Crystals of three elements: maximum zone-centre phonon frequency without LO shift, mean nearest-neighbour distance, minimum optical phonon frequency and formation energy

This table contains calculated values of the maximum zone-centre phonon frequency without LO shift, mean nearest-neighbour distance, minimum optical phonon frequency and formation energy for 10 crystals of three elements. The calculations were made with PET-OMat-S in UPET.

| crystal | structure | max. phonon at Γ, no LO shift (cm⁻¹) | mean nearest-neighbour distance (Å) | min. optical phonon at Γ (cm⁻¹) | formation energy (eV/atom) |
|---|---|---|---|---|---|
| ZrRuBi | P-62m | 210.2 | 2.8107 | -69.70 | -0.0943 |
| AgAu4Sn | P-6m2 | 132.0 | 2.7890 | -36.55 | -0.0378 |
| LiBiS2 | Amm2 | 362.8 | 2.6032 | -102.51 | -0.6165 |
| Hg8SeS7 | P3m1 | 265.4 | 2.6019 | 14.78 | -0.1292 |
| NbAlFe2 | Heusler | 332.9 | 2.5628 | 227.45 | -0.3679 |
| Ni6PdPt | Pmm2 | 256.6 | 2.5198 | 99.80 | -0.0039 |
| MgCdS2 | P3m1 | 316.1 | 2.4963 | 65.06 | -1.0320 |
| Sc5Al2N7 | C2/m | 684.8 | 2.1585 | 115.30 | -1.6840 |
| GaAlN2 | P4/mmm | 627.6 | 2.0874 | 220.32 | -0.6291 |
| TaBC2 | P6_3mc | 837.1 | 1.7896 | -134.61 | 0.5422 |

The maximum zone-centre phonon frequency without LO shift mostly decreases as the mean nearest-neighbour distance increases. LiBiS2 does not follow this tendency. Compared with Ni6PdPt, it has the larger mean nearest-neighbour distance (2.6032 Å against 2.5198 Å), but the higher maximum zone-centre phonon frequency without LO shift (362.8 cm⁻¹ against 256.6 cm⁻¹). A mean nearest-neighbour distance of 2.8107 Å is calculated for ZrRuBi, the largest value in the table. The smallest, 1.7896 Å, belongs to TaBC2.

Any phonon frequency shown as negative is to be read as imaginary. An imaginary frequency is taken to mean that the structure is not stable in this form.